## Table of crystals that contain hydrogen with band gaps

What follows is a table of 11 crystals that contain hydrogen. The band gaps in it were calculated at the PBEsol+D3 level with GPAW. Before these calculations, the structures had been relaxed with a different method, r2SCAN+D3(BJ). Keep in mind that the mean atomic mass comes from the formula, not from the calculations.

```
crystal        structure  mean atomic mass (u)  band gap (eV)
CuPbH12N2O6          P-1                  18.5          0.708
ZnH10C10N2F4      P2_1/c                  11.1          2.514
H4C5              P2_1/c                   7.1          3.046
CuSiH12N2O6          P-1                  10.4          0.590
AlHO2             Cmc2_1                  15.0          5.527
SnH9C3I           P2_1/m                  20.8          3.756
H3C4N                P-1                   8.1          0.155
TeH3CCl3          P2_1/c                  31.1          2.867
H2O               C222_1                   6.0          5.642
CuGeH12N2O6          P-1                  12.4          0.643
ZnH10C10Br4N2     P2_1/c                  20.1          1.550
```

If you compare the mean atomic mass column with the band gap column, there is no clear pattern between them in this set. Among the 6 crystals that contain nitrogen, the mean band gap is 1.027 eV. The remaining crystals give 4.168 eV.

Band gaps calculated with PBEsol+D3 are usually smaller than measured ones.